This table gives the change in volume per atom, substitution energy and distance to the site's neighbours of 13 point defects in crystals that contain arsenic. The figures were calculated, using PET-OMAD-S within UPET.

| crystal | crystal structure | defect | change in volume (%) | substitution energy (eV) | mean distance to neighbours (Å) |
|---|---|---|---|---|---|
| Ga3AsPN | P3m1 | Sn-doped, cell of 24 atoms | 1.6 | 1.338 | 2.5605 |
| ZnGeAs2 | I-42d | Bi-doped, cell of 32 atoms | 2.5 | 1.121 | 2.7207 |
| AlGaSbAs | R3m | Ge-doped, cell of 28 atoms | 0.4 | 1.118 | 2.5708 |
| ZnSiAs2 | I-42d | Sb-doped, cell of 32 atoms | 2.2 | 1.049 | 2.6096 |
| AlInSbAs | P3m1 | Ge-doped, cell of 36 atoms | −0.8 | 0.785 | 2.5473 |
| GaInAsP | P-4m2 | Mg-doped, +1.5% biaxial strain in the (001) plane, cell of 32 atoms | 0.6 | 0.122 | 2.5390 |
| Nb6AsP5 | C2 | Zr-doped, cell of 60 atoms | 0.5 | −0.409 | 2.5835 |
| AlGa2SbAs2 | Pmn2_1 | P-doped, cell of 24 atoms | −2.8 | −0.550 | 2.4044 |
| B2SbAs | P-4m2 | Si-doped, cell of 32 atoms | −2.1 | −0.614 | 2.0449 |
| Al5AsP4 | R3m | Se-doped, cell of 40 atoms | −0.1 | −0.712 | 2.5155 |
| BaRu2As2 | I4/mmm | P-doped, cell of 25 atoms | −0.7 | −0.801 | 2.2956 |
| In4SbAs3 | P-43m | Se-doped, cell of 32 atoms | −0.8 | −0.903 | 2.7384 |
| Al4AsP3 | R3m | S-doped, cell of 32 atoms | −1.0 | −1.005 | 2.4375 |

There is a tendency, rather than a strict rule, for a higher substitution energy to accompany a larger change in volume per atom. One case running against this is P-doped AlGa2SbAs2, whose substitution energy (−0.550 eV) exceeds that of Se-doped In4SbAs3 (−0.903 eV) while its change in volume per atom (−2.8 %) is smaller than that of Se-doped In4SbAs3 (−0.8 %). The highest substitution energy in the table belongs to Sn-doped Ga3AsPN, at 1.338 eV, and the lowest to S-doped Al4AsP3, at −1.005 eV.

All defects considered here are neutral. Their energies are given for atoms exchanged with the pure elements.